### Crystals of space group P4/nmm and their degree of spin polarisation near the Fermi level, density of states near the Fermi level and maximum atomic spin moment

The table below lists the degree of spin polarisation near the Fermi level, density of states near the Fermi level and maximum atomic spin moment of 6 crystals of space group P4/nmm, calculated with WC in FLEUR. Before these calculations, the structures had been relaxed with a different method, PBE. You can get the mean atomic mass from the formula alone, without any calculation of the crystal.

| crystal | degree of spin polarisation (%) | DOS within 0.2 eV of the Fermi level (states/eV per atom) | mean atomic mass (u) | max. spin moment of an atom (μB) |
|---|---|---|---|---|
| FeS | 40.2 | 0.9 | 44.0 | 1.3 |
| CoAg | 55.6 | 0.8 | 83.4 | 1.8 |
| CrBiPO | 13.5 | 0.4 | 77.0 | 2.0 |
| LaCrPO | 22.7 | 0.3 | 59.5 | 2.0 |
| PrSbTe | 95.9 | 4.5 | 130.1 | 2.0 |
| FeNi | 38.2 | 0.9 | 57.3 | 2.5 |

Crystals with a higher degree of spin polarisation near the Fermi level mostly have a higher density of states near the Fermi level as well. An exception is CoAg: its degree of spin polarisation near the Fermi level is higher than that of FeNi (55.6 % against 38.2 %), yet its density of states near the Fermi level is lower (0.8 states/eV per atom against 0.9 states/eV per atom). The highest degree of spin polarisation near the Fermi level in the table belongs to PrSbTe (95.9 %), the lowest to CrBiPO (13.5 %).